Band gaps of crystals of two elements

This table holds calculated band gaps for 12 crystals of two elements. The method was DD-r2SCANH, run in the unnamed plane-wave code. Structural relaxation was done first, with HSE06, not with the method used for the values here. The mean atomic mass is not a calculated result. It follows directly from the formula.

| crystal | structure | band gap (eV) | mean atomic mass (u) |
|---|---|---|---|
| CdS | zinc blende | 2.6 | 72.23 |
| BaO2 | I4/mmm | 5.2 | 56.44 |
| MgO2 | Pa-3 | 9.0 | 18.77 |
| Nb2O5 | C2/m | 4.6 | 37.97 |
| BN | zinc blende | 6.7 | 12.41 |
| MgS | zinc blende | 5.7 | 28.18 |
| GeO2 | Pbcn | 5.3 | 34.88 |
| BP | wurtzite | 1.7 | 20.89 |
| PbSe | rock salt | 0.8 | 143.09 |
| Cu2O | Pn-3m | 1.8 | 47.70 |
| SrO2 | I4/mmm | 6.4 | 39.87 |
| PbTe | rock salt | 1.2 | 167.40 |

The largest band gap belongs to MgO2, with 9.0 eV. The smallest band gap belongs to PbSe, with 0.8 eV. Crystals with a larger band gap tend to have a lower mean atomic mass. The rule is not strict. BaO2 is an exception. Its band gap is larger than that of BP (5.2 eV against 1.7 eV). Yet its mean atomic mass is higher: 56.44 u against 20.89 u. Take the averages. The 6 crystals that contain oxygen come to 5.4 eV in band gap, and the rest to 3.1 eV.